**Crystals that contain aluminium compared by longitudinal speed of sound, estimated Vickers hardness and density**

All values in the table are calculated. They cover the longitudinal speed of sound, estimated Vickers hardness and density of 15 crystals that contain aluminium and come from GFN1-xTB runs in tblite.

```
crystal            longitudinal speed of sound (km/s)  estimated Vickers hardness (GPa)  density (g/cm³)
Al6GaBP8 (F-43m)                                  7.1                               5.6            2.497
Al7AsP6 (Cm)                                      6.9                               5.5            2.485
Al3GaP4 (Pm)                                      6.5                               5.5            2.629
Al2Ga2InP5 (Imm2)                                 5.9                               5.3            3.403
Al5As2P3 (C2)                                     6.3                               5.2            2.926
AlGa2In2P5 (C222)                                 5.5                               5.0            3.891
AlGa2In2AsP4 (Cm)                                 5.1                               4.8            4.210
AlGa3InAs3P2 (Cm)                                 4.8                               4.6            4.561
Al2Ga2SbAsP2 (C2)                                 5.2                               4.6            4.061
Al3In2P5 (R3m)                                    5.7                               4.6            3.307
Al2Ga4As5P (P3m1)                                 4.8                               4.5            4.459
Al7As6P (R3)                                      5.4                               4.4            3.676
AlIn2P3 (I-4m2)                                   5.2                               4.2            3.939
AlAs (wurtzite)                                   5.2                               4.1            3.901
AlGa3SbAs3 (R3m)                                  4.3                               3.5            4.918
```

The density generally runs against the longitudinal speed of sound: where one is higher, the other is usually lower. Compare Al6GaBP8 and Al7AsP6: 7.1 km/s against 6.9 km/s for the longitudinal speed of sound, but 2.497 g/cm³ against 2.485 g/cm³ for the density, so the density of Al6GaBP8 is higher despite its higher longitudinal speed of sound. The density ranges from 2.485 g/cm³ for Al7AsP6 to 4.918 g/cm³ for AlGa3SbAs3.